## Calculated density of states near the Fermi level, formation energy and mean nearest-neighbour distance for crystals of space group P4mm

Here are 11 crystals of space group P4mm. The columns show density of states near the Fermi level, formation energy and mean nearest-neighbour distance. These are calculated values. The method is PBEsol, and the program is VASP. One column is not computed: the mean atomic mass. It is taken from the formula.

```
crystal     mean atomic mass (u)  DOS within 0.2 eV of the Fermi level (states/eV per atom)  formation energy (eV/atom)  mean nearest-neighbour distance (Å)
Mn2Zn2SbAs                  72.9                                                       0.69                       0.046                                 2.57
BaPd2AsP                    91.2                                                       0.39                      -0.799                                 2.62
CrSeO6                      28.4                                                       0.26                      -0.790                                 1.68
Al3NiCuPt                   66.4                                                       0.30                      -0.619                                 2.54
TiTaW2                     149.1                                                       1.14                      -0.018                                 2.73
RuSbO3                      54.2                                                       0.44                      -0.854                                 2.03
Al3CoNiIr                   65.1                                                       0.40                      -0.741                                 2.49
Co3Cu3Pt2                   94.7                                                       0.89                      -0.043                                 2.52
Zr2V2SiGe                   64.2                                                       0.48                      -0.774                                 2.60
Ni3Pt2Ru3                  108.7                                                       1.29                       0.013                                 2.58
Al3Ni2Au3                   98.7                                                       0.37                      -0.337                                 2.56
```

The top value of the mean nearest-neighbour distance belongs to TiTaW2: 2.73 Å. The bottom value belongs to CrSeO6: 1.68 Å. Compare the mean atomic mass with the mean nearest-neighbour distance. Crystals with a higher mean atomic mass mostly have a larger mean nearest-neighbour distance too. This is a tendency, not a rule. Not every pair fits. Co3Cu3Pt2 has the higher mean atomic mass, 94.7 u compared with 64.2 u for Zr2V2SiGe. Its mean nearest-neighbour distance, 2.52 Å, is smaller than the 2.60 Å of Zr2V2SiGe. Calculations like these leave one question open. Can each crystal actually be made? They do not say, and some crystals here are only predicted.